## Films that contain carbon and their calculated work function and density of states near the Fermi level

I ran revPBE calculations in SIESTA for 10 films that contain carbon, and the table gives the resulting work function and density of states near the Fermi level. These values refer to structures relaxed beforehand with PBE.

| crystal | crystal structure | film | work function (eV) | DOS within 0.2 eV of the Fermi level (states/eV per atom) |
|---|---|---|---|---|
| Si2GeC(11-20) | R3m | 6.9 Å | 4.28 | 0.29 |
| TiTa2C3(10-10) | P-3m1 | 10.9 Å | 3.96 | 0.30 |
| HfTi2CN2(110) | I4/mmm | 8.9 Å | 2.69 | 0.31 |
| Ta2VC3(10-10) | P-3m1 | 10.8 Å | 3.78 | 0.37 |
| ZrZnAgC2(100) | I-4m2 | 4.1 Å | 3.03 | 0.55 |
| HfTi2C3(10-10) | P-3m1 | 5.5 Å | 3.70 | 0.72 |
| Mo2C(001) | Pbcn | 7.8 Å | 3.17 | 0.78 |
| Fe3C(100) | – | 8 Å, Fe at the surface | 3.54 | 0.86 |
| Fe7Os2C3(100) | – | 8 Å, Os at the surface | 4.73 | 0.94 |
| Nb2C(10-10) | CdI2 type | 5.4 Å | 2.72 | 0.97 |

HfTi2CN2(110) shows the smallest work function (2.69 eV), and Fe7Os2C3(100) the largest (4.73 eV). Comparing the work function with the density of states near the Fermi level across the table, no consistent relation emerges. For HfTi2CN2(110) the work function is 2.69 eV, and for Nb2C(10-10) it is 2.72 eV, so the two are close. Their densities of states near the Fermi level, however, are 0.31 states/eV per atom and 0.97 states/eV per atom.